# Band gap, density and volume per atom: values for crystals that contain caesium

This table collects calculated band gap, density and volume per atom for 7 crystals that contain caesium. All values come from PBE calculations carried out in GPAW.

```
crystal     structure  band gap (eV)  density (g/cm³)  volume per atom (Å³)
CsMo2O6         Fd-3m          0.000             4.98                 15.58
Cs2Zn3SN2      P6/mmm          0.301             3.53                 30.66
Cs2Zn3SeN2     P6/mmm          0.347             3.83                 30.87
Cs2Zn3TeN2     P6/mmm          0.435             4.09                 31.34
CsAu        CsCl type          1.039             6.51                 42.05
CsPbCl3           R3m          2.128             3.96                 37.48
CsLaS2           R-3m          2.510             4.22                 33.07
```

A larger band gap generally goes with a larger volume per atom in this table, with some exceptions. Compared with CsAu, CsLaS2 has the larger band gap (2.510 eV against 1.039 eV) and yet the smaller volume per atom (33.07 Å³ against 42.05 Å³). No crystal in the table exceeds the band gap of CsLaS2, which is 2.510 eV, and none falls below that of CsMo2O6, which is 0.000 eV. A mean band gap of 0.361 eV is found for the 3 crystals that contain zinc, and one of 1.419 eV for the remainder.